I used GPAW with SCAN to calculate the effective electron mass and band gap of 8 crystals that contain silicon, and the table lists the results. All structures had first been relaxed using PBEsol. I obtained the mean atomic mass from the formula, not from the calculations.

| crystal | structure | electron mass (mₑ) | mean atomic mass (u) | band gap (eV) |
|---|---|---|---|---|
| SnSiO4 | P2_1/c | 0.308 | 35 | 2.8 |
| Si2GeSnO8 | P-1 | 0.333 | 31 | 3.2 |
| SiGeO4 | P2_1/c | 0.369 | 27 | 3.7 |
| YInSi2O7 | C2 | 0.472 | 34 | 4.3 |
| SiO2 | P6_222 | 0.520 | 20 | 6.2 |
| Y2Si2O7 | C2/m | 0.538 | 31 | 5.5 |
| Si2SnO6 | C2 | 0.566 | 30 | 4.0 |
| LiSi2N3 | Cmc2_1 | 0.790 | 18 | 5.7 |

Of the crystals in the table, LiSi2N3 has the largest effective electron mass (0.790 mₑ) and SnSiO4 the smallest (0.308 mₑ). The table shows a general trend of larger band gaps in crystals with larger effective electron masses. Compared with SiO2, Si2SnO6 has a larger effective electron mass, 0.566 mₑ against 0.520 mₑ. Its band gap, however, is smaller: 4.0 eV for Si2SnO6 and 6.2 eV for SiO2.